Volume per atom and density across crystals that contain ruthenium

The table lists volume per atom and density for 18 crystals that contain ruthenium. All values were calculated with PBEsol in VASP.

```
crystal,structure,volume per atom (Å³),density (g/cm³)
Al3Ru,P-6m2,15.1,5.005
RbRu4O8,I4/m,11.8,6.701
Al2RhRu,Heusler,13.1,8.174
AlNiRu,Cmcm,12.5,8.245
Fe7Ru,Im-3m,11.4,8.947
ZrHfRuPb3O9,P3m1,13.5,9.329
Zn3Ru2,P4_132,14.0,9.448
RuBiO3,P4mm,12.6,9.467
Ru2Si,Pnma,12.9,9.906
Ru6SiGe2,P-6,13.8,10.393
NiCuRhRu,F-43m,12.4,10.879
CrRuWN3,P3m1,9.4,11.148
CoRu,Pmm2,11.8,11.292
Ni8PtRu3,C2/m,11.6,11.558
FeRu6Sb,P4/mmm,13.7,11.873
CoRu3,C2/m,12.5,11.995
PtRu3,Pmm2,13.7,15.073
IrRu,P-3m1,13.7,17.754
```

Volume per atom does not tell us much about density here. There is no clear pattern. Density is the mean atomic mass divided by the volume per atom. With mass in u and volume in Å³, multiply by 1.6605 to get g/cm³. Al3Ru has the largest volume per atom, at 15.1 Å³. CrRuWN3 has the smallest, at 9.4 Å³.